Below you find the density of states near the Fermi level and work function for 12 films that contain niobium. The numbers are calculated values. We used vdW-DF-cx in SIESTA. Before these calculations, the structures had been relaxed with PBEsol.

| crystal | crystal structure | film | DOS within 0.2 eV of the Fermi level (states/eV per atom) | work function (eV) |
|---|---|---|---|---|
| Nb4CrN5(110) | I4/mmm | 8.6 Å | 0.459 | 3.159 |
| TiNbCN(11-20) | P3m1 | 5.9 Å | 0.509 | 3.403 |
| TaNb3C4(11-20) | R-3m | 7.9 Å | 0.519 | 3.786 |
| Ta2NbGe6(001) | C222 | 20.3 Å | 0.563 | 4.288 |
| TiNb4AlC2(11-20) | P-6m2 | 7.7 Å | 0.757 | 3.190 |
| Hf4Nb2Si3(100) | – | 10 Å, Nb at the surface | 0.944 | 3.374 |
| Nb5Mn3Fe2(010) | – | 11 Å, Fe at the surface | 1.029 | 4.026 |
| Ti2Nb5Mn3(010) | – | 11 Å, Ti at the surface | 1.073 | 4.292 |
| Nb5Mn3Cr2(010) | – | 11 Å, Cr at the surface | 1.088 | 4.327 |
| NbMn(010) | – | 11 Å, Mn at the surface | 1.113 | 4.223 |
| NbVS4(010) | Cmmm | 4.1 Å | 1.200 | 5.275 |
| NbCo3(111) | Cu3Au type | 6.2 Å | 1.791 | 4.660 |

The work function spans a range from 3.159 eV for Nb4CrN5(110) to 5.275 eV for NbVS4(010). Crystals with a higher density of states near the Fermi level tend to have a larger work function as well.

TiNb4AlC2(11-20) and TiNbCN(11-20) break the pattern. TiNb4AlC2(11-20) has the higher density of states near the Fermi level, at 0.757 states/eV per atom against 0.509 states/eV per atom. Its work function, 3.190 eV, is smaller than the 3.403 eV of TiNbCN(11-20). Hf4Nb2Si3(100) against TaNb3C4(11-20) breaks the tendency too. The density of states near the Fermi level is 0.944 states/eV per atom for Hf4Nb2Si3(100) and 0.519 states/eV per atom for TaNb3C4(11-20), so Hf4Nb2Si3(100) has the higher density of states near the Fermi level. Even so, Hf4Nb2Si3(100) has the smaller work function, with 3.374 eV against 3.786 eV.